Crystals that contain tin compared by minimum direct gap, formation energy and mean nearest-neighbour distance

The table below lists the minimum direct gap, formation energy and mean nearest-neighbour distance of 8 crystals that contain tin, calculated with mBEEF in VASP 6.6.1.

```
crystal,minimum direct gap (eV),formation energy (eV/atom),mean nearest-neighbour distance (Å)
NaGaSnS4 (I-4),2.95,-0.82,2.367
GaAgSnS4 (I-4),1.91,-0.51,2.348
TiSnO4 (I-4m2),3.17,-2.55,1.987
Be2GeSnAs4 (I-4),1.37,-0.26,2.325
SnSiO4 (I-4),3.99,-2.28,1.672
Sn2PbTe3 (P-3m1),0.30,-0.29,3.181
Cd2SiSnP4 (I-4),1.68,-0.19,2.367
GaAuSnS4 (I-4),1.25,-0.40,2.339
```

No crystal here exceeds Cd2SiSnP4 in formation energy, and none falls below TiSnO4, whose value of -2.55 eV/atom compares with -0.19 eV/atom for Cd2SiSnP4. The minimum direct gap and the formation energy largely move against each other, and a lower formation energy is found mostly among the crystals whose minimum direct gap is larger. Among the crystals that break the pattern are Cd2SiSnP4 and Sn2PbTe3, where a larger minimum direct gap for Cd2SiSnP4 (1.68 eV against 0.30 eV) goes with a higher formation energy (-0.19 eV/atom against -0.29 eV/atom).